# Outward shift of the neighbours, maximum shift of a host atom and gap between filled and empty levels, calculated for point defects in crystals that contain selenium

The table gives outward shift of the neighbours, maximum shift of a host atom and gap between filled and empty levels for 9 point defects in crystals that contain selenium, calculated with PBEsol in VASP.

```
crystal     crystal structure                                                       defect  mean outward shift of neighbours (Å)  max. shift of a host atom (Å)  gap between filled and empty levels (eV)
GeSn2Te2Se               P3m1  Ge-on-Te antisite (next to 3 Ge and 3 Sn), cell of 24 atoms                                -0.240                          0.344                                     0.000
Zn4CdTe4Se                R3m                   Zn vacancy (site 1 of 4), cell of 29 atoms                                -0.175                          0.196                                     0.000
La4Se3O4                 Amm2                   Se vacancy (5-fold site), cell of 32 atoms                                -1.245                          1.317                                     1.086
Zn3SeS2                   R3m                   Zn vacancy (site 1 of 6), cell of 35 atoms                                -0.083                          0.212                                     0.000
Sn3SeS2                 P-3m1                           Sn-on-S antisite, cell of 24 atoms                                 0.036                          0.100                                     0.000
ZnHg2Te2Se               Imm2           Se-on-Hg antisite (next to 4 Te), cell of 30 atoms                                 0.020                          0.321                                     0.181
Cd5SeS4                   R3m             Se-on-S antisite (site 2 of 4), cell of 30 atoms                                 0.085                          0.089                                     0.675
ZnSe              zinc blende                                 Se vacancy, cell of 31 atoms                                -0.384                          0.384                                     1.762
Na2SeO3                  P321                   Na vacancy (site 2 of 3), cell of 35 atoms                                 0.165                          0.195                                     0.019
```

At the ends of the maximum shift of a host atom range stand the Se-on-S antisite in Cd5SeS4, with 0.089 Å, and the Se vacancy in La4Se3O4, with 1.317 Å. Maximum shift of a host atom and outward shift of the neighbours tend to move in opposite directions in this table. The Se-on-Hg antisite in ZnHg2Te2Se and the Zn vacancy in Zn4CdTe4Se go against this tendency. The maximum shift of a host atom of the Se-on-Hg antisite in ZnHg2Te2Se is 0.321 Å and that of the Zn vacancy in Zn4CdTe4Se is 0.196 Å, but the outward shift of the neighbours of the Se-on-Hg antisite in ZnHg2Te2Se, 0.020 Å, is larger than that of the Zn vacancy in Zn4CdTe4Se, -0.175 Å.